The Debye temperature, elastic constant C44 and minimum optical phonon frequency of crystals of space group P3m1

We calculated the Debye temperature, elastic constant C44 and minimum optical phonon frequency of 11 crystals of space group P3m1 using PET-OMAD-S as implemented in UPET. The table below collects the values.

```
crystal      elastic Debye temperature (K)  C44 (GPa)  min. optical phonon at Γ (cm⁻¹)
Al2GaIn3Sb6                            218      20.44                             25.1
Zn4Te2SeS                              250      21.26                             22.4
HfGeSnC                                279      33.05                             59.8
LuInN2                                 296      40.71                             85.8
Al3SbAs2                               328      29.76                             53.1
AlGa2P3                                428      38.60                             69.4
Hf5NbAl2C4                             437     114.98                             42.7
HfWMoC3                                507     197.58                             89.8
ScAl2InN4                              547      52.58                             44.9
Ti2WCN2                                617     177.84                            119.7
Al2CS                                  634      43.52                            152.2
```

The minimum optical phonon frequency and the Debye temperature tended to go up together in this table. The tendency did not hold for LuInN2 and ScAl2InN4. Although LuInN2 had the higher minimum optical phonon frequency, 85.8 cm⁻¹ against 44.9 cm⁻¹, its Debye temperature was lower (296 K against 547 K). The comparison of HfGeSnC with Hf5NbAl2C4 turned up a further case. The minimum optical phonon frequency of HfGeSnC was higher (59.8 cm⁻¹ versus 42.7 cm⁻¹), and yet the Debye temperature of HfGeSnC was lower (279 K versus 437 K). For the 5 crystals that contain carbon, the average minimum optical phonon frequency was 92.8 cm⁻¹. The remaining crystals averaged 50.1 cm⁻¹.